Calculated net spin moment per atom and volume per atom of crystals of space group Imma

Below are calculated net spin moment per atom and volume per atom for 8 crystals of space group Imma. The values come from PBEsol calculations run in VASP 6.6.1. The mean atomic mass follows directly from the composition and is not a calculated quantity.

```
crystal	net moment per atom (μB)	volume per atom (Å³)	mean atomic mass (u)
Cr2FeO4	0.57	10.106	31.98
V2AlO4	0.71	10.122	27.55
VZnCrO4	0.14	10.189	33.19
GaFe2O4	0.08	10.273	35.06
CoNi	1.12	10.354	58.81
TiMnNiO4	0.96	10.601	32.21
LaNdZr2O7	0.27	13.804	52.51
CeFeRu	0.52	16.097	99.01
```

The volume per atom ranges from 10.106 Å³ for Cr2FeO4 to 16.097 Å³ for CeFeRu. Where the mean atomic mass is higher, the volume per atom is usually larger too. GaFe2O4 has a higher mean atomic mass than TiMnNiO4, 35.06 u against 32.21 u, but a smaller volume per atom, 10.273 Å³ against 10.601 Å³. This runs against the trend.

These calculations do not show whether all of these crystals can be made. Some exist only on paper.